The table lists the maximum shift of a host atom and maximum gap near the Fermi level of 8 point defects in crystals that contain iodine, calculated with LDA in CP2K.

```
crystal	crystal structure	defect	max. shift of a host atom (Å)	max. gap near the Fermi level (eV)
Cd2I3Cl	R-3m	Cd interstitial, cell of 25 atoms	0.25	0.70
Bi2I5Br	Cm	Br interstitial, cell of 25 atoms	1.52	0.71
CuI	zinc blende	Cu vacancy, cell of 31 atoms	0.07	1.38
Sn2I3Br	P3m1	Sn vacancy (next to 6 I), cell of 23 atoms	0.16	1.56
MgScSe2I	I-4m2	I vacancy, cell of 24 atoms	0.26	1.56
TlI	I4/mmm	Tl interstitial, +1% biaxial strain in the (001) plane, cell of 33 atoms	0.35	1.61
K3I2Cl	C2/m	O interstitial, +2.4% biaxial strain in the (11-20) plane, cell of 25 atoms	0.74	1.96
LaIO	P4/nmm	I vacancy, cell of 23 atoms	0.03	2.55
```

The maximum gap near the Fermi level and the maximum shift of a host atom vary here without a clear connection. At 1.52 Å, the maximum shift of a host atom of the Br interstitial in Bi2I5Br is the largest in the table. That of the I vacancy in LaIO, at 0.03 Å, is the smallest. A near match in maximum gap near the Fermi level (0.70 eV for the Cd interstitial in Cd2I3Cl, 0.71 eV for the Br interstitial in Bi2I5Br) comes with a clear gap in maximum shift of a host atom (0.25 Å against 1.52 Å).